Calculated isotopically pure lattice thermal conductivity at 300 K, c-axis thermal expansion coefficient at 300 K and longitudinal speed of sound of crystals of space group R-3m that contain oxygen

For 10 crystals of space group R-3m that contain oxygen, the isotopically pure lattice thermal conductivity at 300 K, c-axis thermal expansion coefficient at 300 K and longitudinal speed of sound were calculated with PBEsol using VASP, and the results are given below.

```
crystal  lattice thermal conductivity at 300 K, single isotopes (W/(m K))  c-axis thermal expansion coefficient at 300 K (×10⁻⁶/K)  longitudinal speed of sound (km/s)
RbTlO2                                                                4.1                                                     19.0                               3.875
NaTlO2                                                                5.4                                                     25.3                               4.197
RbLaO2                                                                4.5                                                     20.8                               4.680
KLaO2                                                                 4.8                                                     24.0                               5.055
KYO2                                                                  8.4                                                     18.1                               6.159
NaCoO2                                                               35.1                                                     16.4                               7.367
MgZnO2                                                               10.9                                                     12.0                               7.374
KScO2                                                                 9.2                                                     15.2                               7.427
NaScO2                                                               11.5                                                     19.2                               7.695
CaMgO2                                                               15.6                                                     11.5                               8.420
```

A higher longitudinal speed of sound is, as a rule, accompanied by a higher isotopically pure lattice thermal conductivity at 300 K. KScO2 and NaCoO2 go against this tendency. The longitudinal speed of sound of KScO2 is higher (7.427 km/s against 7.367 km/s), yet its isotopically pure lattice thermal conductivity at 300 K is lower: 9.2 W/(m K) against 35.1 W/(m K). The longitudinal speed of sound is highest for CaMgO2 (8.420 km/s) and lowest for RbTlO2 (3.875 km/s).